## Crystals of space group P-3m1 and their basal-plane product of resistivity and mean free path, density, basal-plane Drude plasma energy and formation energy

Below are 9 crystals of space group P-3m1 with their basal-plane product of resistivity and mean free path, density, basal-plane Drude plasma energy and formation energy. The values come from calculations with PBEsol, run in VASP.

| crystal | basal-plane product of resistivity and mean free path (×10⁻¹⁶ Ω m²) | density (g/cm³) | basal-plane Drude plasma energy (eV) | formation energy (eV/atom) |
|---|---|---|---|---|
| CaSi2Ge2 | 17.85 | 3.9 | 5.014 | -0.15 |
| ZrHf2C2N | 13.20 | 11.1 | 5.773 | -1.37 |
| YAl2Ge2 | 12.67 | 4.7 | 5.657 | -0.46 |
| Ti2TaC3 | 12.55 | 8.4 | 5.133 | -0.88 |
| YAl2Si2 | 12.19 | 3.4 | 5.600 | -0.41 |
| CrMoC2 | 10.75 | 7.7 | 4.140 | -0.02 |
| Al3Ag | 7.64 | 4.8 | 8.956 | -0.02 |
| Zr2TiN3 | 7.59 | 6.9 | 7.080 | -1.92 |
| NiPd | 5.32 | 10.8 | 6.014 | 0.09 |

The basal-plane product of resistivity and mean free path and the density show no clear relation in this table. The basal-plane product of resistivity and mean free path of YAl2Ge2 is 12.67 ×10⁻¹⁶ Ω m², that of Ti2TaC3 is 12.55 ×10⁻¹⁶ Ω m². These are almost equal. The density, however, is 4.7 g/cm³ for YAl2Ge2 and 8.4 g/cm³ for Ti2TaC3. The density is highest for ZrHf2C2N (11.1 g/cm³) and lowest for YAl2Si2 (3.4 g/cm³).